### Tin-doped crystals and their calculated substitution energy, density of states near the Fermi level and distance to the site's neighbours

We list 9 tin-doped crystals in the table below. Each row shows the substitution energy, density of states near the Fermi level and distance to the site's neighbours of one crystal. These values were computed with PBEsol in VASP.

| crystal | crystal structure | defect | substitution energy (eV) | DOS within 0.4 eV of the Fermi level (states/eV per atom) | mean distance to neighbours (Å) |
|---|---|---|---|---|---|
| GaGeSbTe4 | – | Sn-doped, sheet, cell of 28 atoms | -0.363 | 0.42 | 2.91 |
| In2Pt8As | P4/mmm | Sn-doped, cell of 44 atoms | -0.128 | 0.43 | 2.83 |
| In2Pt | antifluorite | Sn-doped, cell of 24 atoms | -0.111 | 0.42 | 2.73 |
| LaRhGe3 | I4mm | Sn-doped, cell of 25 atoms | 0.339 | 0.32 | 2.68 |
| CaCuSb | P6_3/mmc | Sn-doped, cell of 24 atoms | 0.690 | 0.18 | 2.55 |
| ZrHfCN | R3m | Sn-doped, cell of 28 atoms | 5.788 | 0.25 | 2.32 |
| Hf2TiCN2 | P-3m1 | Sn-doped, cell of 24 atoms | 6.133 | 0.33 | 2.27 |
| Hf2Ti6CN7 | I4/mmm | Sn-doped, cell of 32 atoms | 6.481 | 0.40 | 2.19 |
| HfTi2N3 | P-3m1 | Sn-doped, cell of 24 atoms | 6.820 | 0.40 | 2.17 |

Sorted by distance to the site's neighbours, the crystals stand in exactly the reverse order of their substitution energy. There is no exception. Consider the 4 crystals that contain nitrogen. Their distance to the site's neighbours has a mean of 2.24 Å. The other crystals have a mean distance to the site's neighbours of 2.74 Å. Among these crystals, the distance to the site's neighbours is largest for Sn-doped GaGeSbTe4 (2.91 Å). It is smallest for Sn-doped HfTi2N3 (2.17 Å).